LAK calculations performed in VASP 6.6.1 provide the Fermi velocity and net spin moment per atom of the 7 crystals that contain palladium collected here. Prior to these calculations, all structures were relaxed with PBEsol. Unlike the other columns, the mean atomic mass is determined by the formula alone and was not calculated.

<table>
<tr><th>crystal</th><th>structure</th><th>mean atomic mass (u)</th><th>mean Fermi velocity (×10⁵ m/s)</th><th>net moment per atom (μB)</th></tr>
<tr><td>FePd</td><td>R-3m</td><td>81</td><td>4.4</td><td>1.652</td></tr>
<tr><td>Fe3Pd</td><td>Cmmm</td><td>68</td><td>3.6</td><td>2.241</td></tr>
<tr><td>Ni2PdPt</td><td>Cmmm</td><td>105</td><td>3.6</td><td>0.641</td></tr>
<tr><td>FeNiPdPt</td><td>R3m</td><td>104</td><td>3.9</td><td>1.081</td></tr>
<tr><td>Fe2PdPt</td><td>C2/m</td><td>103</td><td>4.2</td><td>1.665</td></tr>
<tr><td>FeCo2Pd</td><td>P-6m2</td><td>70</td><td>4.7</td><td>1.706</td></tr>
<tr><td>VPd3</td><td>I4/mmm</td><td>93</td><td>3.8</td><td>0.243</td></tr>
</table>

Fe3Pd and VPd3 mark the two ends of the net spin moment per atom range, at 2.241 μB and 0.243 μB respectively. A higher mean atomic mass is, for most entries, accompanied by a smaller net spin moment per atom. FeNiPdPt and VPd3 run counter to this tendency. With 104 u, FeNiPdPt has a higher mean atomic mass than VPd3 with 93 u, but a larger net spin moment per atom: 1.081 μB compared with 0.243 μB.